Worked example: volume per atom, elastic constant C11 and maximum zone-centre phonon frequency without LO shift of crystals of three elements

In this exercise we work with 11 crystals of three elements, whose volume per atom, elastic constant C11 and maximum zone-centre phonon frequency without LO shift were computed at the SevenNet-l3i5 level in SevenNet. Only the mean atomic mass was obtained without calculation, simply from the formula.

```
crystal,structure,volume per atom (Å³),mean atomic mass (u),C11 (GPa),"max. phonon at Γ, no LO shift (cm⁻¹)"
FeNi4Pt2,R-3m,12.72,97.25,372,279.41
HfTaC2,P-3m1,12.54,95.87,463,652.69
CaCuH3,cubic perovskite,9.29,21.33,66,960.07
Sc2AlSb3,P-6m2,25.81,80.36,79,214.26
Cu2AgSn,Heusler,16.20,88.42,92,143.06
Cs3LuBr6,Fm-3m,46.76,105.31,30,167.31
Pd3Bi2Se2,R-3m,21.75,127.88,83,209.72
Al7Co4Rh3,P3m1,13.89,52.38,191,426.35
AlAgTe2,R-3m,25.33,97.51,80,230.24
ScAlO3,R32,10.34,23.99,353,670.44
ScGa3O6,R3,10.54,35.01,315,634.70
```

Next, set maximum zone-centre phonon frequency without LO shift against volume per atom. On the whole, the crystals with a higher maximum zone-centre phonon frequency without LO shift are those with a smaller volume per atom. Against the tendency, Sc2AlSb3 combines a higher maximum zone-centre phonon frequency without LO shift than Cu2AgSn (214.26 cm⁻¹ against 143.06 cm⁻¹) with a volume per atom that is larger (25.81 Å³ against 16.20 Å³). Reading down the column, CaCuH3 has the highest maximum zone-centre phonon frequency without LO shift, 960.07 cm⁻¹, and Cu2AgSn the lowest, 143.06 cm⁻¹.